## Density and mean nearest-neighbour distance of crystals that contain vanadium: calculated values

For 13 crystals that contain vanadium, the density and mean nearest-neighbour distance were computed with PBEsol in VASP 6.6.1, and the results appear in the table.

```
crystal     structure  density (g/cm³)  mean nearest-neighbour distance (Å)
VGaC2          P6_3mc             5.11                                1.908
Ti2V2SiGe3       Fmm2             6.33                                2.613
NbVO4            Pbcn             5.44                                1.958
VAlO3             R-3             4.53                                1.880
Ta2VP3            P-6             8.45                                2.398
NbVO5            Pnma             3.23                                1.761
MgV3Cu3Pd        P4mm             7.43                                2.570
VZn2Au         P4/mmm            10.94                                2.690
HfTiV2O8         Immm             5.99                                1.939
YVNi2Sn2          R3m             7.43                                2.478
Ti2VWS8          Cmm2             4.48                                2.319
TiNb2VS8         C2/m             4.18                                2.359
Nb3VO8           Cmmm             5.63                                1.994
```

Among these crystals, VZn2Au had the largest mean nearest-neighbour distance, at 2.690 Å, and NbVO5 the smallest, at 1.761 Å. The density and the mean nearest-neighbour distance tended to go up together in this table. One exception was HfTiV2O8 compared with TiNb2VS8. Its density was higher, at 5.99 g/cm³ versus 4.18 g/cm³, but its mean nearest-neighbour distance, at 1.939 Å, was smaller than the 2.359 Å of TiNb2VS8.